This table gives calculated values of the minimum direct gaps for 9 crystals that contain sulfur. The calculations were carried out with LDA (VWN) in FLEUR. Before these calculations, the structures had been relaxed with HSE06+D3. The mean atomic mass is not a result of the calculations. It follows directly from the chemical formula.

\begin{tabular}{lrr}
\hline
crystal & mean atomic mass (u) & minimum direct gap (eV) \\
\hline
HgS (P3\_221) & 116.33 & 1.5 \\
WS2 (P6\_3/mmc) & 82.65 & 1.8 \\
Mg2In2Te2S3 (P-3m1) & 69.96 & 1.3 \\
SnS2 (P6\_3mc) & 60.94 & 1.5 \\
MoS2 (R3m) & 53.36 & 1.8 \\
Mg2Al2Te2S3 (P-3m1) & 50.44 & 2.7 \\
AlGePS (P3m1) & 40.66 & 1.6 \\
AlSiPS (P3m1) & 29.53 & 2.0 \\
SF6 (Im-3m) & 20.86 & 6.6 \\
\hline
\end{tabular}

In general, the mean atomic mass is lower where the minimum direct gap is larger, with some exceptions. A case that does not fit is that of WS2 and SnS2. The minimum direct gap is 1.8 eV for WS2 and 1.5 eV for SnS2, and the mean atomic mass is 82.65 u and 60.94 u, so the crystal with the larger minimum direct gap here has the higher mean atomic mass. The largest minimum direct gap in the table belongs to SF6 (6.6 eV), while Mg2In2Te2S3 has the smallest (1.3 eV).